For 6 films that contain gallium, we calculated the band gap and mean nearest-neighbour distance with PBE, using GPAW, and gathered the results in the table.

<table>
<tr><th>crystal</th><th>crystal structure</th><th>film</th><th>band gap (eV)</th><th>mean nearest-neighbour distance (Å)</th></tr>
<tr><td>GaInBi2(11-20)</td><td>R-3m</td><td>8.5 Å</td><td>0.00</td><td>3.0049</td></tr>
<tr><td>Ti2GaSi(010)</td><td>–</td><td>10 Å, Ga at the surface</td><td>0.00</td><td>2.5582</td></tr>
<tr><td>Ga2Se3(010)</td><td>Cc</td><td>18.0 Å</td><td>1.21</td><td>2.4093</td></tr>
<tr><td>NbGa3(100)</td><td>I4/mmm</td><td>5.7 Å</td><td>0.00</td><td>2.7132</td></tr>
<tr><td>Zr3Ga2(100)</td><td>P4/mbm</td><td>7.4 Å</td><td>0.00</td><td>2.7486</td></tr>
<tr><td>Al2GaP3(100)</td><td>I-4m2</td><td>5.8 Å</td><td>0.52</td><td>2.3642</td></tr>
</table>

No crystal in the table exceeds the mean nearest-neighbour distance of GaInBi2(11-20), at 3.0049 Å, and none falls below that of Al2GaP3(100), at 2.3642 Å. Here band gap and mean nearest-neighbour distance pull in opposite directions. Where the band gap is larger, the mean nearest-neighbour distance is usually smaller. Compare Ga2Se3(010) with Al2GaP3(100). Ga2Se3(010) has a larger band gap, 1.21 eV against 0.52 eV, and still its mean nearest-neighbour distance, at 2.4093 Å, is larger than that of Al2GaP3(100), at 2.3642 Å.